**Density of states near the Fermi level, surface energy and work function of films with (10-10) faces**

We list 7 films with (10-10) faces in the table below. Each row shows the density of states near the Fermi level, surface energy and work function of one crystal. These values were computed with PBEsol in GPAW.

```
crystal         crystal structure    film  DOS within 0.2 eV of the Fermi level (states/eV per atom)  surface energy (J/m²)  work function (eV)
Sr(10-10)                     hcp  14.5 Å                                                      1.415                    0.4                2.58
ZrRuP(10-10)                P-62m  11.1 Å                                                      0.692                    2.6                3.56
CoPdSn2(10-10)              P-3m1  13.6 Å                                                      0.570                    1.2                4.27
W2Mo(10-10)             CdI2 type   3.9 Å                                                      1.029                    3.7                4.34
CoTe(10-10)             NiAs type  13.3 Å                                                      0.776                    0.7                4.57
NbSiC2(10-10)              P6_3mc  13.9 Å                                                      0.280                    1.6                4.75
CoNi(10-10)                  R-3m   5.6 Å                                                      1.381                    2.8                4.83
```

In this table, the work function and the density of states near the Fermi level show no clear relation. Sr(10-10) has the highest density of states near the Fermi level in the table, at 1.415 states/eV per atom. NbSiC2(10-10) has the lowest, at 0.280 states/eV per atom. CoPdSn2(10-10) and W2Mo(10-10) have nearly the same work function, 4.27 eV and 4.34 eV. Their density of states near the Fermi level differs clearly, with 0.570 states/eV per atom against 1.029 states/eV per atom.